Here are calculated band gaps for 6 crystals that contain scandium. The calculations were done with LDA in Quantum ESPRESSO. All structures come from an earlier relaxation with rev-vdW-DF2. Mean atomic masses are not from the calculations but from the formulas.

| crystal | mean atomic mass (u) | band gap (eV) |
|---|---|---|
| Sc2Ge2Te5 (P-3m1) | 97.02 | 0.59 |
| Sc2Ge2Se5 (P-3m1) | 70.00 | 0.72 |
| Sc2Ge2Se3S2 (P-3m1) | 59.58 | 0.73 |
| Sc2Ge2S5 (P-3m1) | 43.94 | 0.87 |
| Sc2Ge2O5 (P-3m1) | 35.02 | 0.98 |
| KScH2F2 (R3m) | 20.68 | 3.16 |

The largest band gap in the table belongs to KScH2F2 (3.16 eV), the smallest to Sc2Ge2Te5 (0.59 eV). The ranking by mean atomic mass is the exact reverse of the ranking by band gap, with no exceptions. Sc2Ge2O5 0.98 eV, Sc2Ge2S5 0.87 eV, Sc2Ge2Se5 0.72 eV, Sc2Ge2Te5 0.59 eV: replacing one element by heavier members of its group lowers the band gap at every step.